# The ionisation energy and electron affinity of sheets that contain lead

Calculations with HSE06@PBE in GPAW supplied the ionisation energy and electron affinity for the 16 sheets that contain lead listed here. Relaxation of the crystal structures preceded these calculations and was carried out with rev-vdW-DF2.

```
crystal	form	ionisation energy (eV)	electron affinity (eV)
CdPb3O4	single layer	5.1	2.471
MgPbO2	2 layers	4.8	2.238
PbIF	2 layers	6.9	4.111
GePbS3	2 layers	6.4	3.705
PbI2	4 layers	6.5	3.618
PbBrF	2 layers	7.8	4.056
PbBr2	turned 180°, Br over Pb	7.5	4.007
SnPbO2	single layer	5.3	1.929
BaSn2PbF8	single layer	6.8	1.418
SnPbBr4	single layer	7.0	3.969
Sn2PbO3	2 layers	5.0	2.868
PbCl2	parallel, Cl over a deeper Cl	7.9	4.075
PbSe	4 layers	4.8	3.399
CdPbBr4	2 layers	7.3	3.671
SnPb2O3	2 layers	4.5	2.505
GePbO2	2 layers	5.2	2.354
```

Broadly speaking, ionisation energy and electron affinity increase together in this table. The trend fails for BaSn2PbF8 against PbSe: BaSn2PbF8 leads in ionisation energy (6.8 eV against 4.8 eV), but its electron affinity is smaller (1.418 eV against 3.399 eV).